Calculated Fermi velocity and volume per atom of crystals of the CsCl type

For 6 crystals of the CsCl type, we collect here the Fermi velocity and volume per atom as obtained from MS-B86bl calculations carried out in VASP. Note that the mean atomic mass is determined by the composition, not by the calculations.

```json
[
  {"crystal": "CoSi", "mean Fermi velocity (×10⁵ m/s)": 2.7, "mean atomic mass (u)": 43.5, "volume per atom (Å³)": 10.630},
  {"crystal": "ZrCo", "mean Fermi velocity (×10⁵ m/s)": 5.3, "mean atomic mass (u)": 75.1, "volume per atom (Å³)": 16.437},
  {"crystal": "MnCo", "mean Fermi velocity (×10⁵ m/s)": 3.7, "mean atomic mass (u)": 56.9, "volume per atom (Å³)": 11.436},
  {"crystal": "PbSe", "mean Fermi velocity (×10⁵ m/s)": 4.6, "mean atomic mass (u)": 143.1, "volume per atom (Å³)": 26.598},
  {"crystal": "VCo", "mean Fermi velocity (×10⁵ m/s)": 3.0, "mean atomic mass (u)": 54.9, "volume per atom (Å³)": 12.065},
  {"crystal": "CuPd", "mean Fermi velocity (×10⁵ m/s)": 3.1, "mean atomic mass (u)": 85.0, "volume per atom (Å³)": 13.149}
]
```

In most cases, a crystal with a higher mean atomic mass than another also has a larger volume per atom. Not every pair follows this pattern. Although MnCo has a higher mean atomic mass than VCo, 56.9 u versus 54.9 u, its volume per atom of 11.436 Å³ is smaller than that of VCo, which is 12.065 Å³. The volume per atom ranges from 10.630 Å³ for CoSi to 26.598 Å³ for PbSe.